### Calculated band gaps of crystals that contain chlorine

The band gaps in this table were calculated for 16 crystals that contain chlorine with AM05. The calculations were run in VASP. Before these calculations, the structures were relaxed with r2SCAN. The mean atomic mass is taken from the formula of each crystal, not from the calculations.

```
crystal               mean atomic mass (u)  band gap (eV)
Sc2PCl (Fmmm)                        39.08          0.000
LiScAg2Cl6 (Fm-3m)                   48.03          1.588
Cs2SiCl3F3 (Fmm2)                    50.81          4.771
LuYCl2F4 (I4/mmm)                    51.35          5.537
K2AgSbCl6 (Fm-3m)                    52.05          1.178
K2TaCl6 (Fm-3m)                      52.43          0.000
Rb3Mo2Cl9 (P6_3/mmc)                 54.81          0.551
Cs2SiCl6 (Fm-3m)                     56.29          3.398
LuYCl5F (I4mm)                       57.52          3.893
LuYCl6 (Fm-3m)                       59.57          4.034
CdCl2 (Pnnm)                         61.10          2.575
CdCl2 (Pbcn)                         61.10          2.430
CdCl2 (rutile)                       61.10          2.368
Rb3W2Cl9 (P6_3/mmc)                  67.37          1.249
Cs3SrPb2Cl9 (P-3m1)                  81.32          3.347
CsLuBr2Cl2 (R3m)                     89.76          4.204
```

LuYCl2F4 and K2AgSbCl6 have nearly the same mean atomic mass, 51.35 u and 52.05 u, but clearly different band gaps, 5.537 eV and 1.178 eV. In this table, the mean atomic mass and the band gap show no clear relation to each other. Among the 3 crystals that contain fluorine, the band gap averages 4.734 eV, while the others average 2.071 eV.

It is common for AM05 to give band gaps that are smaller than measured ones.